### Crystals of three elements: formation energy, mean nearest-neighbour distance and density

I used UPET 0.3.1 with PET-OMAD-S to calculate the formation energy, mean nearest-neighbour distance and density of 16 crystals of three elements, and the table lists the results.

| crystal | formation energy (eV/atom) | mean nearest-neighbour distance (Å) | density (g/cm³) |
|---|---|---|---|
| Ti2CuW3 (C2) | 0.212 | 2.620 | 12.9 |
| Ta3Nb5N8 (Imm2) | −1.324 | 2.186 | 11.1 |
| Pd2SiGe (Pmn2_1) | −0.569 | 2.465 | 8.6 |
| CaSnPb2 (P4/mmm) | −0.391 | 3.396 | 8.6 |
| Cu4SiGe (Imma) | −0.009 | 2.396 | 7.6 |
| HfTiSe4 (P-4m2) | −0.881 | 2.585 | 6.8 |
| In5BN6 (Cm) | 0.008 | 1.954 | 6.7 |
| AgSnAs (P4_2/mmc) | 0.250 | 2.623 | 6.6 |
| ZrSn3C4 (P-43m) | 0.582 | 2.182 | 6.4 |
| Cd3HgTe4 (P3m1) | −0.317 | 2.814 | 6.3 |
| Al4CuPt (R-3m) | −0.510 | 2.498 | 6.2 |
| Ti3MoSi4 (Pm) | −0.743 | 2.465 | 5.1 |
| Cd5SeS4 (I-4m2) | −0.617 | 2.537 | 5.0 |
| Si2GeSn (R3m) | 0.108 | 2.447 | 4.3 |
| NaBSe2 (P3m1) | −0.130 | 2.183 | 3.9 |
| Na6ZnSb2 (C2/m) | −0.243 | 3.009 | 3.0 |

CaSnPb2 has the largest mean nearest-neighbour distance in the table, at 3.396 Å, while In5BN6 has the smallest, at 1.954 Å. I find no clear connection between the formation energy and the mean nearest-neighbour distance of these crystals.